**Crystals that contain gallium: computed minimum optical phonon frequency, Poisson's ratio and volume per atom**

The calculations covered 11 crystals that contain gallium. They were done in UPET 0.3.1 with PET-OMat-S. The table records the minimum optical phonon frequency, Poisson's ratio and volume per atom for each.

```json
[
  {"crystal": "AlGa5Sb4As2 (Cm)", "min. optical phonon at Γ (cm⁻¹)": 43, "Poisson's ratio": 0.2380, "volume per atom (Å³)": 27.863},
  {"crystal": "SrAlGaSe4 (P4/nbm)", "min. optical phonon at Γ (cm⁻¹)": 45, "Poisson's ratio": 0.2457, "volume per atom (Å³)": 27.778},
  {"crystal": "AlGaInAs3 (Pmm2)", "min. optical phonon at Γ (cm⁻¹)": 41, "Poisson's ratio": 0.2608, "volume per atom (Å³)": 25.557},
  {"crystal": "TaGaCd2P4 (Pmm2)", "min. optical phonon at Γ (cm⁻¹)": 40, "Poisson's ratio": 0.3692, "volume per atom (Å³)": 24.054},
  {"crystal": "Ga3Ge2 (P4/mbm)", "min. optical phonon at Γ (cm⁻¹)": 40, "Poisson's ratio": 0.3503, "volume per atom (Å³)": 20.099},
  {"crystal": "YGaN2 (R3m)", "min. optical phonon at Γ (cm⁻¹)": 105, "Poisson's ratio": 0.3710, "volume per atom (Å³)": 15.189},
  {"crystal": "GaRu3 (Fm-3m)", "min. optical phonon at Γ (cm⁻¹)": 165, "Poisson's ratio": 0.3874, "volume per atom (Å³)": 14.191},
  {"crystal": "Y2ScGaN4 (R-3m)", "min. optical phonon at Γ (cm⁻¹)": 61, "Poisson's ratio": 0.3345, "volume per atom (Å³)": 12.666},
  {"crystal": "ScAl3Ga2N6 (Cm)", "min. optical phonon at Γ (cm⁻¹)": 143, "Poisson's ratio": 0.2746, "volume per atom (Å³)": 11.635},
  {"crystal": "GaCo3N (Pm-3m)", "min. optical phonon at Γ (cm⁻¹)": 120, "Poisson's ratio": 0.3048, "volume per atom (Å³)": 10.535},
  {"crystal": "Al2GaBN4 (I-42m)", "min. optical phonon at Γ (cm⁻¹)": 266, "Poisson's ratio": 0.2238, "volume per atom (Å³)": 9.565}
]
```

- In these crystals, the minimum optical phonon frequency did not follow the Poisson's ratio in any clear way.
- The 5 crystals that contain aluminium had a mean Poisson's ratio of 0.2486. The others averaged 0.3529.
- GaRu3 had the highest Poisson's ratio in the table, 0.3874. Al2GaBN4 had the lowest, 0.2238.